Table of effective electron mass, mean nearest-neighbour distance and density for crystals that contain selenium

Here is what I got for 8 crystals that contain selenium. The table lists their effective electron mass, mean nearest-neighbour distance and density, all calculated with BLYP+D3 in SIESTA.

```
crystal,structure,electron mass (mₑ),mean nearest-neighbour distance (Å),density (g/cm³)
Mg2Zn2SeS3,P3m1,0.20,2.409,3.30
Zn6Cd2TeSeS6,Pm,0.13,2.410,4.58
ZnSe,wurtzite,0.10,2.475,5.13
MgZnSe2,Pmc2_1,0.15,2.504,4.14
MgZnSe2,Pca2_1,0.16,2.505,4.15
Cd6SeS5,Cm,0.12,2.563,4.82
MgSe,wurtzite,0.20,2.568,3.28
Cd12TeSeS10,P1,0.11,2.568,4.86
```

I get the highest density for ZnSe, 5.13 g/cm³, and the lowest density for MgSe, 3.28 g/cm³. I see a tendency for a larger effective electron mass to come with a lower density, with a few entries that don't follow it. It doesn't hold for every pair. For MgZnSe2 (Pca2_1) I get an effective electron mass of 0.16 mₑ and a density of 4.15 g/cm³, for MgZnSe2 (Pmc2_1) an effective electron mass of 0.15 mₑ and a density of 4.14 g/cm³, so MgZnSe2 (Pca2_1) has the larger effective electron mass but its density is higher.

I should add that a calculation like this does not show whether all of these crystals can be made, and some exist only on paper.